**Crystals of three elements and their minimum direct gaps**

Unnamed-code calculations with HSEsol supplied the minimum direct gaps of the 13 crystals of three elements tabulated below. Relaxed structures served as input, obtained beforehand with PBEsol. The column of mean atomic masses is taken from the formulas and not from the calculations.

```json
[
  {"crystal": "Al2In3Sb5 (Imm2)", "minimum direct gap (eV)": 1.05, "mean atomic mass (u)": 100.7},
  {"crystal": "ZnPbS2 (R-3m)", "minimum direct gap (eV)": 1.46, "mean atomic mass (u)": 84.2},
  {"crystal": "AuBiF4 (Cmmm)", "minimum direct gap (eV)": 1.98, "mean atomic mass (u)": 80.3},
  {"crystal": "TaNbN2 (Imm2)", "minimum direct gap (eV)": 1.16, "mean atomic mass (u)": 75.5},
  {"crystal": "GaIn2P3 (Imm2)", "minimum direct gap (eV)": 1.67, "mean atomic mass (u)": 65.4},
  {"crystal": "ZrHfO4 (C2/m)", "minimum direct gap (eV)": 5.97, "mean atomic mass (u)": 55.6},
  {"crystal": "HfSiO4 (C2/m)", "minimum direct gap (eV)": 6.53, "mean atomic mass (u)": 45.1},
  {"crystal": "KCuO (I4/mmm)", "minimum direct gap (eV)": 2.91, "mean atomic mass (u)": 39.5},
  {"crystal": "SrTiO3 (cubic perovskite)", "minimum direct gap (eV)": 3.68, "mean atomic mass (u)": 36.7},
  {"crystal": "GaBP2 (R3m)", "minimum direct gap (eV)": 2.02, "mean atomic mass (u)": 35.6},
  {"crystal": "GaAlN2 (R3m)", "minimum direct gap (eV)": 3.95, "mean atomic mass (u)": 31.2},
  {"crystal": "Si2SnO6 (C222)", "minimum direct gap (eV)": 5.08, "mean atomic mass (u)": 30.1},
  {"crystal": "Mg3Zn2O5 (I4/mmm)", "minimum direct gap (eV)": 4.83, "mean atomic mass (u)": 28.4}
]
```

- The mean atomic mass and the minimum direct gap mostly move in opposite directions in this table.
- Against the trend, ZrHfO4 combines a higher mean atomic mass than GaBP2 (55.6 u versus 35.6 u) with a larger minimum direct gap (5.97 eV versus 2.02 eV).
- The minimum direct gap ranges from 1.05 eV for Al2In3Sb5 to 6.53 eV for HfSiO4.
- The 6 crystals that contain oxygen have a mean minimum direct gap of 4.83 eV. The others average 1.90 eV.